## A table of volume per atom, Fermi velocity and density of states near the Fermi level for crystals of two elements

I ran PBEsol calculations in the unnamed plane-wave code for 12 crystals of two elements, and the table below gives the volume per atom, Fermi velocity and density of states near the Fermi level that came out of them.

| crystal | structure | volume per atom (Å³) | mean Fermi velocity (×10⁵ m/s) | DOS within 0.2 eV of the Fermi level (states/eV per atom) |
|---|---|---|---|---|
| VCu | CsCl type | 12.45 | 2.12 | 1.1 |
| ThCu2 | P6/mmm | 18.53 | 4.16 | 0.7 |
| ThSb | rock salt | 31.17 | 6.03 | 0.7 |
| Ta2W | P-3m1 | 16.87 | 4.82 | 0.9 |
| TiCu3 | Cu3Au type | 12.84 | 2.25 | 1.5 |
| Pt2Rh | I4/mmm | 14.52 | 3.71 | 1.9 |
| AuSn | CsCl type | 21.13 | 12.48 | 0.4 |
| ScZr3 | Cu3Au type | 22.27 | 3.54 | 1.5 |
| VC | rock salt | 8.72 | 4.82 | 0.5 |
| ThSi | CsCl type | 23.08 | 3.75 | 1.4 |
| NbAl2 | I4/mmm | 16.14 | 4.44 | 0.7 |
| AgW2 | I4/mmm | 15.90 | 5.80 | 0.6 |

The Fermi velocity tends to move opposite to the density of states near the Fermi level, in the sense that crystals whose density of states near the Fermi level is higher mostly have a lower Fermi velocity. An example that does not follow the pattern is Pt2Rh, whose density of states near the Fermi level of 1.9 states/eV per atom exceeds the 1.1 states/eV per atom of VCu, while the Fermi velocity of Pt2Rh (3.71 ×10⁵ m/s) is higher than that of VCu (2.12 ×10⁵ m/s).